## Crystals that contain aluminium: density, formation energy and mean nearest-neighbour distance

This table holds calculated density, formation energy and mean nearest-neighbour distance for 10 crystals that contain aluminium. The method was MACE-MPA-0, and the program was MACE 0.3.16. Mean atomic mass needs no calculation and is derived from the formula.

| crystal | density (g/cm³) | mean atomic mass (u) | formation energy (eV/atom) | mean nearest-neighbour distance (Å) |
|---|---|---|---|---|
| Li3Al2GaO6 (Cm) | 3.11 | 20 | -2.4030 | 1.8006 |
| Ga3AlN4 (Cm) | 5.30 | 37 | -0.7661 | 1.9341 |
| RbAlGeO4 (P6_3) | 3.53 | 36 | -2.4225 | 1.9544 |
| LuScAl2O6 (P4/mmm) | 6.33 | 37 | -3.1558 | 1.9710 |
| LaLu2AlO6 (Pmn2_1) | 7.62 | 61 | -3.4123 | 1.9905 |
| LaTiAlGeO6 (F-43m) | 5.61 | 38 | -2.8028 | 2.0600 |
| Sc4AlIn2N7 (Imm2) | 5.52 | 38 | -1.1537 | 2.2004 |
| TiAlFeCo (F-43m) | 6.40 | 47 | -0.5440 | 2.5183 |
| Li3AlGa2Se3S3 (Cm) | 4.03 | 43 | -0.9141 | 2.5461 |
| Ti2AlCu (I4/mmm) | 5.03 | 47 | -0.2410 | 2.7584 |

Mean nearest-neighbour distance ranges from 1.8006 Å for Li3Al2GaO6 to 2.7584 Å for Ti2AlCu. Mean atomic mass and mean nearest-neighbour distance tend to rise together in this table. LaLu2AlO6 and Li3AlGa2Se3S3 go against this tendency. The mean atomic mass of LaLu2AlO6 is 61 u and that of Li3AlGa2Se3S3 is 43 u, but the mean nearest-neighbour distance of LaLu2AlO6, 1.9905 Å, is smaller than that of Li3AlGa2Se3S3, 2.5461 Å.